The distance to the site's neighbours and change in volume per atom shown here were obtained from PBE calculations in GPAW for 9 point defects in crystals that contain gallium.

| crystal | crystal structure | defect | mean distance to neighbours (Å) | change in volume (%) |
|---|---|---|---|---|
| GaAgSe2 | I-42d | 12.5% Pb | 2.81 | 2.820 |
| CaGa2As2 | R-3m | Cd-doped, cell of 35 atoms | 2.66 | 0.826 |
| GaInAs2 | P3m1 | S-doped, cell of 36 atoms | 2.62 | 0.018 |
| Al2Ga3As5 | Imm2 | Zn-doped, cell of 30 atoms | 2.47 | −0.292 |
| Ga2Pt | I4/mmm | 12.5% Zn, −0.8% biaxial strain in the (001) plane | 2.63 | −0.611 |
| GaAu | Pnma | 6.25% Pt | 2.83 | −1.101 |
| GaAs | zinc blende | Be-doped, cell of 54 atoms | 2.31 | −1.179 |
| BaGaGeH | Cm | 25% La, +4.5% biaxial strain in the (11-20) plane | 2.39 | −1.308 |
| Ga4InAs5 | R3m | C-doped, cell of 30 atoms | 2.16 | −4.333 |

Of all the crystals in the table, GaAgSe2 with 12.5% Pb had the largest change in volume per atom (2.820 %), and C-doped Ga4InAs5 had the smallest change in volume per atom (−4.333 %). I found that a larger change in volume per atom usually went together with a larger distance to the site's neighbours. The trend was broken by S-doped GaInAs2 and GaAu with 6.25% Pt: although the change in volume per atom of S-doped GaInAs2 (0.018 %) was larger than that of GaAu with 6.25% Pt (−1.101 %), its distance to the site's neighbours (2.62 Å) was smaller than that of GaAu with 6.25% Pt (2.83 Å).